The mean nearest-neighbour distance, work function, density of states near the Fermi level and surface energy of 11 films that contain tungsten are listed below. They were computed with VASP, using LDA.

\begin{tabular}{lrrrrrr}
\hline
crystal & crystal structure & film & mean nearest-neighbour distance (Å) & work function (eV) & DOS within 0.2 eV of the Fermi level (states/eV per atom) & surface energy (J/m²) \\
\hline
TiWO4(100) & I-4m2 & 5.8 Å & 1.864 & 4.436 & 0.4 & 1.806 \\
RuWN2(11-20) & P3m1 & 8.5 Å & 1.947 & 4.868 & 0.5 & 1.728 \\
IrWO4(010) & Cmmm & 6.6 Å & 1.956 & 5.781 & 0.8 & 1.444 \\
WMoN2(100) & Pnnm & 9.8 Å & 2.101 & 4.811 & 0.5 & 2.487 \\
WP2(010) & Cmc2\_1 & 5.5 Å & 2.293 & 5.214 & 0.8 & 1.762 \\
W2MoSi5Ge(010) & Fmm2 & 6.8 Å & 2.521 & 4.570 & 0.7 & 2.664 \\
TaV2W3(010) & Cmmm & 4.4 Å & 2.539 & 4.887 & 1.3 & 3.218 \\
WMo4(110) & I4/m & 4.9 Å & 2.540 & 4.199 & 1.1 & 3.600 \\
TaW5(100) & P2/m & 5.5 Å & 2.541 & 4.456 & 1.0 & 4.038 \\
TaWMo(100) & Fmm2 & 7.9 Å & 2.594 & 4.371 & 1.0 & 3.900 \\
Al2W(100) & Cmmm & 3.7 Å & 2.596 & 4.619 & 0.8 & 1.990 \\
\hline
\end{tabular}

The mean nearest-neighbour distance is largest for Al2W(100), with 2.596 Å. It is smallest for TiWO4(100), with 1.864 Å. In most cases, a higher surface energy goes with a larger mean nearest-neighbour distance. TaV2W3(010) and Al2W(100) go against this tendency. The surface energy of TaV2W3(010) is higher, 3.218 J/m² against 1.990 J/m². Yet its mean nearest-neighbour distance is smaller, 2.539 Å against 2.596 Å.